Computed mean nearest-neighbour distance, density of states near the Fermi level and work function for films that contain indium

I calculated the mean nearest-neighbour distance, density of states near the Fermi level and work function of 9 films that contain indium with PBEsol, running VASP, and set out the values in the table below.

| crystal | crystal structure | film | mean nearest-neighbour distance (Å) | DOS within 0.2 eV of the Fermi level (states/eV per atom) | work function (eV) |
|---|---|---|---|---|---|
| LiInCuAu(110) | F-43m | 8.8 Å | 2.6539 | 0.39 | 3.80 |
| Zr2InC(11-20) | P6_3/mmc | 6.7 Å | 2.3679 | 0.78 | 3.26 |
| InPd(110) | CsCl type | 9.2 Å | 2.7496 | 0.39 | 4.57 |
| GaInTe2(11-20) | R-3m | 8.5 Å | 2.7947 | 0.39 | 4.60 |
| Zr2InNi2(100) | P4/mbm | 7.1 Å | 2.5495 | 0.98 | 3.80 |
| InSb(100) | – | 8 Å, Sb at the surface | 3.0060 | 0.47 | 4.46 |
| InTe(001) | rock salt | 9.2 Å | 3.0567 | 0.41 | 4.42 |
| In2AsP(11-20) | – | 10 Å, In at the surface | 2.6875 | 0.55 | 4.59 |
| Al4InCo(001) | – | 13 Å, In at the surface | 2.5351 | 0.56 | 4.03 |

The largest work function in the table belongs to GaInTe2(11-20) and the smallest to Zr2InC(11-20). There is a tendency, though not a strict one, for the mean nearest-neighbour distance to increase with the work function. A counterexample: In2AsP(11-20) (work function 4.59 eV, mean nearest-neighbour distance 2.6875 Å) and InTe(001) (work function 4.42 eV, mean nearest-neighbour distance 3.0567 Å). The work function of In2AsP(11-20) is larger, yet its mean nearest-neighbour distance is smaller.